Below are band gaps of 11 crystals that contain arsenic. None of the values is measured. They were computed in GPAW with GLLB-SC. The structures were relaxed beforehand with PBE. Unlike the other columns, the mean atomic mass is taken from the formula.

\begin{tabular}{lrr}
\hline
crystal & mean atomic mass (u) & band gap (eV) \\
\hline
CdAs (Pbca) & 93.7 & 0.359 \\
BaGa2As2 (P2\_1/c) & 85.3 & 1.951 \\
Zn2As3I (C2/c) & 80.4 & 1.566 \\
GaInAsP (R3m) & 72.6 & 0.608 \\
Al3GaIn2As6 (Cm) & 69.2 & 1.188 \\
ScGa2BAs4 (Pm) & 61.9 & 0.550 \\
GaAlAs2 (Pmn2\_1) & 61.6 & 1.751 \\
Ga2AsP (R3m) & 61.3 & 1.400 \\
Al3In2As3P2 (Cm) & 59.7 & 2.132 \\
Al2Ga2AsP3 (Pmm2) & 45.2 & 2.284 \\
Li3As (P6/mmm) & 23.9 & 2.298 \\
\hline
\end{tabular}

The trend is negative. A larger band gap usually comes with a lower mean atomic mass. BaGa2As2 and ScGa2BAs4 form an exception. BaGa2As2 has a larger band gap (1.951 eV against 0.550 eV). Its mean atomic mass is higher all the same (85.3 u against 61.9 u). At the top of the band gap range is Li3As, with 2.298 eV. At the bottom is CdAs, with 0.359 eV.